Point defects in crystals that contain titanium: distance to the site's neighbours and change in volume per atom

Using PET-MAD-S 1.6 in UPET, we calculated the distance to the site's neighbours and change in volume per atom of 11 point defects in crystals that contain titanium, and the results are listed below.

| crystal | crystal structure | defect | mean distance to neighbours (Å) | change in volume (%) |
|---|---|---|---|---|
| Ti2N | I4_1/amd | F-doped, cell of 30 atoms | 2.1735 | 0.393 |
| TiNbCN | I-4m2 | 12.5% B | 2.1913 | 0.797 |
| TiSnPb2O6 | P4mm | Y-doped, cell of 40 atoms | 2.2205 | 2.992 |
| TiNb2MoN4 | P-6m2 | Sb-doped, cell of 32 atoms | 2.3175 | 2.159 |
| TiTa2Nb2N5 | C2/m | 10% O | 2.3536 | 0.821 |
| Ti3NiS6 | R-3 | 8.33% Pt | 2.4083 | 0.567 |
| HfTi7Si8 | Pm | 12.5% Al | 2.6423 | 1.558 |
| TiPt8 | I4/mmm | 4.17% Au | 2.8158 | 0.543 |
| Ti5Si3 | P6_3/mcm | Sb-doped, cell of 48 atoms | 2.8174 | 1.227 |
| Ti2AlCu | P4/mmm | 12.5% Pb | 2.8793 | 2.016 |
| TiTaAl6 | Cmmm | Mg-doped, cell of 32 atoms | 2.8835 | 1.461 |

No clear pattern connects distance to the site's neighbours with change in volume per atom across the table.